# The longitudinal speed of sound, bulk modulus, electron mean free path at 300 K and shear modulus of crystals of space group Pm-3m

The table below lists the longitudinal speed of sound, bulk modulus, electron mean free path at 300 K and shear modulus of 11 crystals of space group Pm-3m, all calculated with r2SCAN in the unnamed code.

```
crystal  longitudinal speed of sound (km/s)  bulk modulus (GPa)  electron mean free path at 300 K (nm)  shear modulus (GPa)
ZrHf3N4                               6.410                 278                                    4.5                  164
Zr4CN3                                8.239                 256                                    6.0                  167
LaB6                                  8.819                 180                                   24.0                  141
Ti3CdC                                7.142                 155                                    4.4                  110
La3InN                                4.410                  69                                    6.7                   45
La3AlN                                4.756                  69                                    5.9                   45
Mg3InC                                5.786                  67                                   13.4                   43
Ca3SiN                                6.932                  62                                    4.0                   42
Ca3GeN                                6.065                  61                                    3.8                   40
La3ScN                                4.184                  57                                    2.8                   31
La3YN                                 3.892                  53                                    2.4                   29
```

Broadly, where the electron mean free path at 300 K is longer, the shear modulus is higher too. Compare Mg3InC and ZrHf3N4. Mg3InC has the longer electron mean free path at 300 K, 13.4 nm against 4.5 nm, yet the shear modulus of Mg3InC, at 43 GPa, is lower than the 164 GPa of ZrHf3N4. Averaged over the 8 crystals that contain nitrogen, the electron mean free path at 300 K is 4.5 nm. For the remaining crystals it is 13.9 nm.